Computed density, volume per atom and density of states near the Fermi level for selected crystals of space group C2/m

The table below listed the density, volume per atom and density of states near the Fermi level of 20 crystals of space group C2/m, all calculated with PBEsol in Quantum ESPRESSO.

```
crystal,density (g/cm³),volume per atom (Å³),DOS within 0.2 eV of the Fermi level (states/eV per atom)
Si4C,2.575,16.041,0.09
Li2AlNiO4,4.161,8.158,0.26
Li4NiPdAs4,4.786,17.088,0.20
AlCu,5.546,13.553,0.20
V3Se4,6.525,17.041,0.55
VWSi4,7.427,12.936,0.33
FeNiMo4B4,8.939,10.060,0.45
NaLiPd6,9.431,14.712,1.17
IrTe2,10.411,23.787,0.20
HfNbN2,11.292,11.008,0.24
Hf2NbWC4,12.509,11.313,0.31
Hf3NbN4,12.717,11.171,0.32
Cu2AgIr,13.084,13.554,0.66
W3Mo5,13.863,15.441,0.52
Ta5Ag3,14.734,17.304,0.85
Cd2Au3,15.139,17.895,0.27
Ta6CN2,15.592,13.321,0.38
W5Mo2,16.927,15.572,0.50
Au3Pt,19.899,16.398,0.40
NiIr7,21.306,13.680,1.08
```

In this set, the volume per atom ranged from 8.158 Å³ for Li2AlNiO4 to 23.787 Å³ for IrTe2. Knowing the density of a crystal in this set did not tell us much about its volume per atom. For each crystal, the density is the mean atomic mass over the volume per atom. In units of u and Å³, this ratio times 1.6605 gives the density in g/cm³. Averaged over the 3 crystals that contain hafnium, the volume per atom was 11.164 Å³. The remaining crystals averaged 15.091 Å³. The calculations said nothing about whether every one of these crystals can be synthesised. Some are known only as predictions.